### Computed mean nearest-neighbour distance, formation energy and density of crystals of space group C2/m

This file holds mean nearest-neighbour distance, formation energy and density for 13 crystals of space group C2/m. The values come from rev-vdW-DF2 calculations run in VASP 6.6.1. Mean atomic mass comes from the chemical formula, not from the calculations.

| crystal | mean nearest-neighbour distance (Å) | mean atomic mass (u) | formation energy (eV/atom) | density (g/cm³) |
|---|---|---|---|---|
| Sb6Te7Se2 | 2.95 | 118.78 | −0.1464 | 6.2 |
| Sb4Te5Se | 3.03 | 120.40 | −0.1561 | 6.3 |
| GeSnBi2Sb2Te8 | 3.04 | 133.83 | −0.1824 | 6.8 |
| SnPSe3 | 2.38 | 77.32 | −0.2006 | 4.5 |
| SiSeBr2 | 2.36 | 66.72 | −0.2405 | 4.2 |
| Sb2S3 | 2.53 | 67.94 | −0.3489 | 4.6 |
| MoTeSe | 2.60 | 100.84 | −0.4580 | 7.3 |
| NbSbSe4 | 2.61 | 88.43 | −0.4918 | 5.7 |
| TiPt3Se8 | 2.54 | 105.41 | −0.5208 | 8.2 |
| GaInBr2Cl2 | 2.59 | 69.21 | −1.0026 | 4.3 |
| MnH4Cl2O2 | 1.38 | 17.99 | −1.0962 | 2.4 |
| Zr3Te2Se2S2 | 2.67 | 83.44 | −1.3081 | 5.2 |
| ZrHfS4 | 2.55 | 66.33 | −1.7202 | 5.0 |

Among these crystals, the mean nearest-neighbour distance of GeSnBi2Sb2Te8 is largest, at 3.04 Å. The mean nearest-neighbour distance of MnH4Cl2O2 is smallest, at 1.38 Å. Sorting by mean atomic mass roughly sorts by mean nearest-neighbour distance too. Crystals with a higher mean atomic mass mostly have a larger mean nearest-neighbour distance. Compare SnPSe3 and ZrHfS4. SnPSe3 has the higher mean atomic mass, 77.32 u against 66.33 u. But its mean nearest-neighbour distance is smaller, 2.38 Å against 2.55 Å.